Calculated maximum shift of a host atom and outward shift of the neighbours are given here for 11 point defects in crystals that contain indium. The method is r2SCAN+rVV10, and the program is the unnamed code.

| crystal | crystal structure | defect | max. shift of a host atom (Å) | mean outward shift of neighbours (Å) |
|---|---|---|---|---|
| AlInP2 | P-4m2 | P-on-Al antisite, cell of 32 atoms | 0.050 | 0.0 |
| Sc2InN3 | P-3m1 | In vacancy, cell of 47 atoms | 0.111 | 0.1 |
| Al3InP4 | I-42m | In-on-Al antisite (site 2 of 2), cell of 32 atoms | 0.139 | 0.1 |
| Al2GaInN4 | P-42m | In-on-Al antisite, cell of 32 atoms | 0.213 | 0.2 |
| Al4In3As7 | R3m | As vacancy (site 4 of 7), cell of 41 atoms | 0.935 | -0.2 |
| InCuSiSe4 | I-4 | In-on-Cu antisite, cell of 35 atoms | 0.524 | 0.5 |
| AlIn3P3N | Amm2 | In vacancy (next to 2 N and 2 P), cell of 31 atoms | 0.588 | 0.2 |
| Ga2InSbAs2 | Imm2 | In-on-Sb antisite, −1% biaxial strain in the (001) plane, cell of 30 atoms | 0.460 | -0.1 |
| Ga2In2TeSe3 | Cm | In-on-Ga antisite (next to 1 Ga and 3 Se), +1% biaxial strain in the (100) plane, cell of 32 atoms | 0.172 | 0.2 |
| Ga3In2N5 | R3m | N vacancy (site 5 of 5), cell of 29 atoms | 0.137 | 0.0 |
| GaIn3Se4 | P3m1 | Ga-on-In antisite (site 3 of 3), cell of 32 atoms | 0.182 | -0.1 |

The maximum shift of a host atom does not follow the outward shift of the neighbours in any clear way here. Of the crystals in the table, the As vacancy in Al4In3As7 has the largest maximum shift of a host atom, at 0.935 Å. The smallest maximum shift of a host atom belongs to the P-on-Al antisite in AlInP2, at 0.050 Å.